## Films that contain manganese: work function, surface energy and net spin moment per atom

The table lists the work function, surface energy and net spin moment per atom of 9 films that contain manganese. All values were calculated with r2SCAN in the unnamed code.

```
crystal         crystal structure    film  work function (eV)  surface energy (J/m²)  net moment per atom (μB)
Mn2ZnO6(10-11)              P-31m  11.9 Å               6.913                    0.6                      0.44
Sr3MnN3(0001)              P6_3/m   5.2 Å               2.564                    0.7                      0.14
MnNiF6(11-20)                 R-3   7.4 Å               8.295                    1.2                      0.66
MnRhSb(110)          half-Heusler   6.4 Å               4.388                    1.2                      1.47
MnInCu4(10-10)             P6_3mc   4.2 Å               4.194                    1.4                      0.74
MnAl2Ni(110)               P4/mmm   4.0 Å               4.574                    1.7                      1.02
MnPt3(111)             Cu3Au type   9.1 Å               5.109                    1.8                      1.20
MnAlCo2(110)              Heusler   9.9 Å               4.742                    2.4                      1.29
MnNi3(311)             Cu3Au type   4.2 Å               4.494                    2.5                      1.56
```

Among these crystals, the net spin moment per atom of MnNi3(311) is largest, at 1.56 μB. The net spin moment per atom of Sr3MnN3(0001) is smallest, at 0.14 μB. Crystals with a higher surface energy mostly have a larger net spin moment per atom as well. There are exceptions. Compare MnAl2Ni(110) and MnRhSb(110). MnAl2Ni(110) has the higher surface energy, 1.7 J/m² against 1.2 J/m². But its net spin moment per atom is smaller, 1.02 μB against 1.47 μB.